## A look at mean nearest-neighbour distance and density of states near the Fermi level in crystals that contain tungsten

Here are 14 crystals that contain tungsten with their mean nearest-neighbour distance and density of states near the Fermi level. Every value comes from a PBEsol calculation run in Quantum ESPRESSO 7.5.

| crystal | structure | mean nearest-neighbour distance (Å) | DOS within 0.2 eV of the Fermi level (states/eV per atom) |
|---|---|---|---|
| Nb3W | P4/mmm | 2.800 | 1.082 |
| TaNbW2 | Cmm2 | 2.730 | 0.646 |
| WMo | Cmm2 | 2.710 | 0.546 |
| WSiGe | I4mm | 2.625 | 0.156 |
| AlW3 | Pm-3n | 2.549 | 0.409 |
| WSi2 | P6/mmm | 2.512 | 0.420 |
| NbWSe4 | Cmmm | 2.501 | 0.689 |
| Nb3Al2WC2 | P3m1 | 2.314 | 0.369 |
| Hf2NbWC4 | C2/m | 2.221 | 0.315 |
| WMoC2 | Pmm2 | 2.184 | 0.187 |
| WGeO4 | P4/mmm | 2.089 | 0.541 |
| TiCr2WC2 | P4mm | 1.979 | 0.602 |
| TaWO5 | Amm2 | 1.918 | 0.446 |
| WSeO6 | P4/mmm | 1.852 | 0.456 |

Sorting the crystals by mean nearest-neighbour distance does not bring any clear order to their densities of states near the Fermi level. Among the 5 crystals that contain niobium, the mean density of states near the Fermi level is 0.620 states/eV per atom. The remaining crystals average 0.418 states/eV per atom. No crystal in the table exceeds the density of states near the Fermi level of Nb3W, at 1.082 states/eV per atom, and none falls below that of WSiGe, at 0.156 states/eV per atom.